Results for crystals of three elements: formation energy and mean nearest-neighbour distance

The table lists the formation energy and mean nearest-neighbour distance of 6 crystals of three elements, calculated with r2SCAN in VASP.

| crystal | formation energy (eV/atom) | mean nearest-neighbour distance (Å) |
|---|---|---|
| SrNbO3 (cubic perovskite) | -3.14 | 2.1866 |
| Sr2PdSe3 (Immm) | -1.58 | 2.6941 |
| Y5GaN6 (P-6m2) | -1.57 | 2.2549 |
| ZrTi3Si4 (P2_1/m) | -0.82 | 2.5027 |
| SrAlP (P4/nmm) | -0.75 | 2.5112 |
| Ti2NbAl6 (C222) | -0.15 | 2.7087 |

Ti2NbAl6 has the highest formation energy in the table at -0.15 eV/atom, while SrNbO3 has the lowest at -3.14 eV/atom. Crystals with a larger mean nearest-neighbour distance tend to have a higher formation energy as well. The trend does not hold for Sr2PdSe3 and ZrTi3Si4. Although the mean nearest-neighbour distance of Sr2PdSe3 is larger (2.6941 Å versus 2.5027 Å), its formation energy, -1.58 eV/atom, is lower than that of ZrTi3Si4, -0.82 eV/atom.